# Computed shear modulus, lattice parameter a, bulk modulus and electron–phonon coupling constant for crystals of space group P-3m1

The table below lists the shear modulus, lattice parameter a, bulk modulus and electron–phonon coupling constant of 7 crystals of space group P-3m1, as calculated with PBEsol in the unnamed plane-wave code.

| crystal | shear modulus (GPa) | a (Å) | bulk modulus (GPa) | electron–phonon coupling λ |
|---|---|---|---|---|
| Ti3CN2 | 206 | 2.994 | 289.1 | 0.5 |
| Sc2HfN3 | 180 | 3.164 | 233.4 | 0.3 |
| Sc2ZrN3 | 174 | 3.177 | 230.6 | 0.4 |
| Zr3CN2 | 169 | 3.252 | 256.6 | 0.6 |
| Ti3Cu2Mo | 40 | 4.337 | 158.4 | 0.5 |
| Ti3MoSi2 | 53 | 4.387 | 174.5 | 0.6 |
| Ti3MoGe2 | 44 | 4.441 | 166.5 | 0.7 |

Of the crystals in the table, Ti3MoGe2 had the largest electron–phonon coupling constant, at 0.7, and Sc2HfN3 the smallest, at 0.3. A larger lattice parameter a was usually found in the crystals whose electron–phonon coupling constant was larger. Compared with Sc2ZrN3, Ti3CN2 had a larger electron–phonon coupling constant, 0.5 against 0.4, and yet a smaller lattice parameter a, 2.994 Å against 3.177 Å, contrary to the tendency. Averaged over the 3 crystals that contain molybdenum, the electron–phonon coupling constant was 0.6, and over the remaining ones 0.5.